# Calculated lattice parameter a, lattice parameter b, formation energy and density of crystals of space group P2/m that contain nitrogen

Scope: 18 crystals of space group P2/m that contain nitrogen. Quantities: lattice parameter a, lattice parameter b, formation energy and density. Method: SevenNet-l3i5, run in SevenNet.

```
crystal,a (Å),b (Å),formation energy (eV/atom),density (g/cm³)
Zr3Hf2Ti3N8,6.3263,3.1646,-1.721,8.2
YScIn2N4,5.6925,3.3626,-0.786,6.6
ZrHfCN,5.6775,3.2742,-1.404,9.9
Hf2CN,5.6334,3.2493,-1.460,13.1
Zr6HfTiN8,5.5856,3.2246,-1.718,7.7
Sc2AlIn3N6,5.5844,3.2160,-0.636,6.4
YSc2AlN4,5.5832,3.2153,-1.535,4.6
YSc4GaN6,5.5803,3.2171,-1.544,4.9
YScGaInN4,5.5784,3.3075,-0.795,6.2
Sc2GaInN4,5.4589,3.2247,-0.877,5.9
Sc2AlInN4,5.4185,3.1876,-1.098,5.3
YScAl2N4,5.3758,3.1348,-1.354,4.7
YAl2InN4,5.3615,3.1634,-0.824,5.9
HfTi2N3,5.3403,3.0892,-1.757,8.4
YAl2GaN4,5.2601,3.0747,-0.916,5.4
HfTiV2N4,5.1699,3.0396,-1.410,8.2
HfTiCr2N4,4.9655,3.0775,-1.020,8.4
TiMo3N4,4.9653,2.8619,-0.709,8.1
```

The lattice parameter b ranges from 2.8619 Å for TiMo3N4 to 3.3626 Å for YScIn2N4. As a rule, the lattice parameter b is larger for the crystals whose lattice parameter a is larger. One exception is Zr3Hf2Ti3N8 against YScGaInN4: Zr3Hf2Ti3N8 has the larger lattice parameter a (6.3263 Å against 5.5784 Å), yet its lattice parameter b is smaller (3.1646 Å against 3.3075 Å).

Whether all listed crystals can be made is not established by these calculations. Some are known only on paper.